**The density, mean nearest-neighbour distance and minimum direct gap of crystals that contain selenium**

For 9 crystals that contain selenium we tabulate the density, mean nearest-neighbour distance and minimum direct gap. These are computed results, obtained with LDA using CP2K. Unlike the other columns, the mean atomic mass is fixed by the formula and was not computed.

| crystal | density (g/cm³) | mean nearest-neighbour distance (Å) | mean atomic mass (u) | minimum direct gap (eV) |
|---|---|---|---|---|
| Ga2Cu2Se3S (C2) | 5.49 | 2.3024 | 66.9 | 0.269 |
| Mo2SeS3 (P2_1/m) | 5.75 | 2.4044 | 61.2 | 1.321 |
| ZnSe (wurtzite) | 5.49 | 2.4193 | 72.2 | 1.254 |
| Ge2SeS (Pmc2_1) | 5.24 | 2.4727 | 64.1 | 0.770 |
| TeSe5 (C2) | 5.87 | 2.5025 | 87.1 | 0.263 |
| As2Se3 (C2/m) | 5.79 | 2.5297 | 77.4 | 0.492 |
| ZnPb5SeS5 (P2) | 7.57 | 2.6293 | 111.7 | 0.725 |
| Ge4SnTe4Se (R3m) | 6.38 | 2.8157 | 99.9 | 0.462 |
| K2Se (antifluorite) | 2.50 | 3.2368 | 52.4 | 2.382 |

The highest density in the table belongs to ZnPb5SeS5, at 7.57 g/cm³, and the lowest to K2Se, at 2.50 g/cm³. There is a tendency, rather than a strict rule, for a higher mean atomic mass to accompany a higher density. Compare Ga2Cu2Se3S with Mo2SeS3. The mean atomic mass is 66.9 u for Ga2Cu2Se3S and 61.2 u for Mo2SeS3, so Ga2Cu2Se3S has the higher mean atomic mass, but its density is lower: 5.49 g/cm³ against 5.75 g/cm³. Density is mean atomic mass divided by volume per atom. For Ga2Cu2Se3S the volume per atom is 20.2 Å³, larger than the 17.7 Å³ of Mo2SeS3, and this is why Ga2Cu2Se3S ends up less dense even with the heavier atoms. Some of these crystals exist only on paper, and calculations of this kind do not show whether all of them can be made.